# Calculated lattice parameter a and density of crystals of space group P3m1

The table lists the lattice parameter a and density of 7 crystals of space group P3m1, calculated with revPBE in the unnamed code. The mean atomic mass requires no calculation, as the formula determines it.

```json
[
  {"crystal": "GaAlN2", "a (Å)": 3.1885, "density (g/cm³)": 4.6, "mean atomic mass (u)": 31.18},
  {"crystal": "GaAlP2", "a (Å)": 3.9079, "density (g/cm³)": 3.1, "mean atomic mass (u)": 39.66},
  {"crystal": "ZnGeN2", "a (Å)": 3.2325, "density (g/cm³)": 5.7, "mean atomic mass (u)": 41.51},
  {"crystal": "NbAlMo", "a (Å)": 4.5597, "density (g/cm³)": 7.2, "mean atomic mass (u)": 71.95},
  {"crystal": "NbCrMo", "a (Å)": 4.3993, "density (g/cm³)": 8.7, "mean atomic mass (u)": 80.28},
  {"crystal": "NbRuMo", "a (Å)": 4.4517, "density (g/cm³)": 10.0, "mean atomic mass (u)": 96.64},
  {"crystal": "NbWMo", "a (Å)": 4.5518, "density (g/cm³)": 12.3, "mean atomic mass (u)": 124.23}
]
```

The density spans from 3.1 g/cm³ for GaAlP2 to 12.3 g/cm³ for NbWMo. A higher density mostly goes with a higher mean atomic mass.

Compared with GaAlP2, GaAlN2 has a higher density, 4.6 g/cm³ against 3.1 g/cm³, and nevertheless a lower mean atomic mass, 31.18 u against 39.66 u. Comparing GaAlP2 with GaAlN2, the former has the heavier atoms yet the lower density. The difference in volume per atom, 21.24 Å³ versus 11.38 Å³, explains this. For the 4 crystals that contain niobium, the density averages 9.6 g/cm³, compared with 4.5 g/cm³ for the rest.